Crystals of four elements: calculated band gaps

For 20 crystals of four elements, the band gaps were calculated with B3PW91 in VASP 6.6.1 and are given in the table. Before these calculations, the structures were relaxed with r2SCAN. The mean atomic mass is fixed by the formula of each crystal.

```
crystal	mean atomic mass (u)	band gap (eV)
ZnAlNO (Pmc2_1)	30.6	3.78
Cs8TeSeS2 (C2/m)	111.2	3.13
Cu2ZnSnS4 (I-42m)	54.9	1.48
Cu2ZnSnS4 (I-4)	54.9	1.64
Cd2SiGeN4 (I-4)	47.7	2.90
CdCu2SnTe4 (I-42m)	108.6	0.93
Zn2Cd2TeS3 (R3m)	72.4	0.86
Ga2CuAgO4 (P-6m2)	46.9	2.06
Y2CuAgO4 (P-6m2)	51.7	3.83
Mg2SiGeN4 (I-4)	25.7	5.19
BiSbSeO2 (Cmmm)	88.3	1.00
Mg2Cd2TeS3 (R3m)	62.2	1.52
Sr2SiGeN4 (I-4)	41.5	5.08
ZnGaNO (Pmc2_1)	41.3	2.93
Cu2ZnSnSe4 (I-4)	78.4	1.02
Zr2SiGeO8 (I-4m2)	34.3	6.74
Ba2SiGeN4 (I-4)	53.9	3.92
La4TeSO4 (Cmmm)	77.9	3.70
SiGeSn2O8 (I-4m2)	38.8	3.83
Ca2SiGeN4 (I-4)	29.6	5.39
```

Crystals with a higher mean atomic mass tend to have a smaller band gap. Cs8TeSeS2 has a higher mean atomic mass than Cu2ZnSnS4 (I-42m), 111.2 u against 54.9 u. Its band gap is nevertheless larger, 3.13 eV against 1.48 eV. Although Cu2ZnSnS4 (I-42m) and Ba2SiGeN4 are close in mean atomic mass (54.9 u against 53.9 u), their band gaps are 1.48 eV and 3.92 eV.